## Calculated maximum shift of a host atom and outward shift of the neighbours of point defects in crystals that contain tellurium

The values in the table are the maximum shift of a host atom and outward shift of the neighbours of 17 point defects in crystals that contain tellurium, each calculated with PBEsol in VASP.

```
crystal,crystal structure,defect,max. shift of a host atom (Å),mean outward shift of neighbours (Å)
Hg3Te2Br2,I2_13,"Br-on-Te antisite, cell of 28 atoms",0.49,0.252
Hg6Te3Se2S,P3m1,"Hg-on-Se antisite (site 2 of 2), cell of 36 atoms",0.47,0.202
PdPtTe2Se2,Pm,"Se-on-Pd antisite, cell of 24 atoms",0.28,0.172
GeSnTeSe,R3m,"Te vacancy, cell of 27 atoms",0.36,0.057
BiSb3Te4Se2,–,"Sb-on-Se antisite (next to 1 Bi and 5 Sb), sheet, cell of 20 atoms",0.13,0.041
Pb2TeO5,C2/c,"Te-on-Pb antisite, cell of 32 atoms",0.50,0.020
SnPb4TeSe4,R3m,"Sn-on-Se antisite (site 4 of 4), cell of 30 atoms",0.06,0.017
NiTe2,Pa-3,"Ni vacancy, cell of 23 atoms",0.05,0.009
Sb2Te2S,–,"S vacancy, sheet, cell of 34 atoms",0.09,-0.006
Hg6Te5S,P3m1,"S-on-Hg antisite (site 1 of 6), cell of 36 atoms",0.56,-0.026
ZnHg2Te2S,Imm2,"Zn vacancy, cell of 29 atoms",0.32,-0.035
CuTe,–,"Cu vacancy, sheet, cell of 31 atoms",0.14,-0.082
Pb6Te2Se3S,Pm,"Se-on-Pb antisite (site 6 of 6), cell of 24 atoms",0.41,-0.088
GeSb2Te4,R-3m,"Ge-on-Sb antisite, cell of 28 atoms",0.19,-0.107
ReMoTe2S2,Imm2,"S-on-Re antisite, cell of 24 atoms",0.26,-0.218
HgCdTe2,R3m,"Te vacancy (next to 3 Cd and 1 Hg), cell of 31 atoms",2.28,-0.271
CdHgTeSe,P3m1,"Te vacancy, cell of 35 atoms",0.83,-0.405
```

Across these crystals, the outward shift of the neighbours and the maximum shift of a host atom appeared to vary independently. No crystal in the table exceeded the outward shift of the neighbours of the Br-on-Te antisite in Hg3Te2Br2, which came to 0.252 Å, and none fell below the −0.405 Å of the Te vacancy in CdHgTeSe.